## Formation energy, effective electron mass and band gap of crystals that contain oxygen

Calculations with HSE06 in VASP 6.6.1 were carried out for 11 crystals that contain oxygen, and the resulting formation energy, effective electron mass and band gap are collected in the table.

```
crystal           structure  formation energy (eV/atom)  electron mass (mₑ)  band gap (eV)
SiSnPb2O8              Immm                     -1.3988               0.191          1.680
CeSnO4               P4/mmm                     -2.4678               0.307          2.077
ScAuO2                 R-3m                     -2.3631               0.375          2.998
AlHgNO                 Pmma                     -1.1053               0.570          3.237
MgVSbO6                  Cm                     -2.0647               3.358          3.526
KNbO3                   R3m                     -2.6529               0.819          3.900
SrSiO3     cubic perovskite                     -2.8571               0.330          4.758
SrCaO2                 R-3m                     -2.8888               0.523          4.936
Li8GeSnO8              Amm2                     -2.0131               0.587          5.118
LiScO2                 R-3m                     -3.0170               0.581          5.348
BeO                P4_2/mnm                     -2.8912               0.573          9.200
```

Where a crystal has a larger band gap than another, its formation energy is in most cases lower. Exceptions exist, such as Li8GeSnO8 compared with CeSnO4. The band gap of Li8GeSnO8 (5.118 eV) is larger than that of CeSnO4 (2.077 eV), but its formation energy (-2.0131 eV/atom) is higher than -2.4678 eV/atom. The lowest formation energy is obtained for LiScO2 (-3.0170 eV/atom) and the highest formation energy for AlHgNO (-1.1053 eV/atom).